### Computed values of band gap, volume per atom and net spin moment per atom for crystals of space group R3

For 8 crystals of space group R3, the table gives the band gap, volume per atom and net spin moment per atom as calculated with PBEsol in VASP. Mean atomic masses are given by the formula of each crystal and are not calculated results.

\begin{tabular}{lrrrr}
\hline
crystal & band gap (eV) & volume per atom (Å³) & mean atomic mass (u) & net moment per atom (μB) \\
\hline
TiAl2GaO6 & 0.00 & 9.386 & 27 & 0.10 \\
CrCuSn2O6 & 0.00 & 11.256 & 45 & 0.30 \\
FeCo3Si4 & 0.00 & 10.616 & 43 & 0.11 \\
Sc2NiBiO6 & 0.00 & 11.635 & 45 & 0.10 \\
Zr2CoNiO6 & 0.28 & 11.209 & 40 & 0.50 \\
LaScFeBiO6 & 0.77 & 12.779 & 54 & 0.50 \\
LaFeBi2O6 & 1.00 & 14.689 & 71 & 0.50 \\
MnIn2CdCl6 & 1.74 & 27.723 & 61 & 0.50 \\
\hline
\end{tabular}

In most cases, where the net spin moment per atom is larger, the band gap is larger too.